### Overview of effective electron mass, band gap and effective hole mass for crystals that contain zinc

I've put the effective electron mass, band gap and effective hole mass of 15 crystals that contain zinc into the table below. The figures come from GLLB-SC calculations run in GPAW. I should mention that the crystal structures were relaxed beforehand with r2SCAN, not with the method used here. Just to be clear, the mean atomic masses are not computed results but are simply derived from the formulae.

| crystal | mean atomic mass (u) | electron mass (mₑ) | band gap (eV) | hole mass (mₑ) |
|---|---|---|---|---|
| ZnCdHgTe3 (Imm2) | 127 | 0.044 | 0.6 | 0.1 |
| ZnCdHgTe3 (Cm) | 127 | 0.046 | 0.7 | 0.1 |
| MgZnCd2Hg2Te6 (C2) | 123 | 0.071 | 1.0 | 0.2 |
| ZnCd3Se4 (Pm) | 90 | 0.101 | 1.5 | 0.3 |
| MgZnCd2Te4 (Pm) | 103 | 0.117 | 1.8 | 0.3 |
| Zn3Se2S (Cmc2_1) | 64 | 0.145 | 2.8 | 0.4 |
| ZnGa2Se4 (I-4) | 74 | 0.162 | 2.6 | 0.4 |
| Zn3Cd2HgS6 (P1) | 68 | 0.172 | 2.4 | 0.4 |
| Mg3ZnSe4 (P-43m) | 57 | 0.214 | 4.0 | 0.5 |
| MgZnSeS (P3m1) | 50 | 0.215 | 3.4 | 0.5 |
| Mg3Zn3TeS5 (P3m1) | 46 | 0.236 | 1.2 | 0.3 |
| ZnBeTe2 (P3m1) | 82 | 0.361 | 2.7 | 0.3 |
| Zn5PbTe6 (P3m1) | 108 | 0.649 | 1.3 | 0.4 |
| Zn5SnTe6 (P3m1) | 101 | 0.674 | 1.0 | 0.4 |
| Zn3MoN4 (Pmn2_1) | 44 | 1.617 | 3.4 | 1.5 |

If you compare two crystals, the one with the larger effective hole mass usually has the larger band gap as well. Zn5PbTe6 goes against this: its effective hole mass is larger than that of ZnBeTe2 (0.4 mₑ against 0.3 mₑ), yet its band gap is smaller (1.3 eV against 2.7 eV). Mg3ZnSe4 has the largest band gap in the table, at 4.0 eV, and ZnCdHgTe3 (Imm2) the smallest, at 0.6 eV. The 8 crystals that contain tellurium have a mean band gap of 1.3 eV, compared with 2.9 eV for the rest.